### Point defects in crystals that contain oxygen: defect formation energy and maximum gap near the Fermi level

We run PBE calculations in CP2K on 11 point defects in crystals that contain oxygen and collect their defect formation energy and maximum gap near the Fermi level in the table below.

```
crystal     crystal structure                                               defect  defect formation energy (eV)  max. gap near the Fermi level (eV)
NaScO2                   R-3m                         Na vacancy, cell of 27 atoms                           3.8                                 4.3
Li2TaNbO6                  R3                  Ta-on-Nb antisite, cell of 40 atoms                          -1.2                                 3.6
ZrHfO4                   P2_1                     O interstitial, cell of 25 atoms                           1.6                                 3.6
ZrHf2TiO8                Pmm2    Zr-on-Hf antisite (site 1 of 2), cell of 24 atoms                           0.4                                 3.3
BaZrO3       cubic perovskite                  Zr-on-Ba antisite, cell of 40 atoms                           4.0                                 2.8
HfTiPb2O6                I4mm                     H interstitial, cell of 31 atoms                           1.5                                 2.5
Mg3ZnO4                  R-3m  O vacancy (next to 3 Mg and 3 Zn), cell of 31 atoms                           5.0                                 1.9
Ga2O3                    R-3c                     O interstitial, cell of 41 atoms                           6.0                                 1.7
NbO2                   I4_1/a                         Nb vacancy, cell of 23 atoms                          -5.0                                 1.5
TaNb2BiO10               Amm2    Ta-on-Nb antisite (site 2 of 2), cell of 28 atoms                          -1.1                                 1.2
Ti2N2O                 Cmc2_1                          N vacancy, cell of 29 atoms                           3.9                                 0.9
```

Knowing the defect formation energy of a crystal here tells us little about its maximum gap near the Fermi level. Among these crystals, 3 contain zirconium. Their maximum gap near the Fermi level averages 3.2 eV, compared with 2.2 eV for the others. The Na vacancy in NaScO2 has the largest maximum gap near the Fermi level in the table, 4.3 eV, and the N vacancy in Ti2N2O has the smallest, 0.9 eV. These are neutral defects, and the energies assume atoms are exchanged with the pure elements.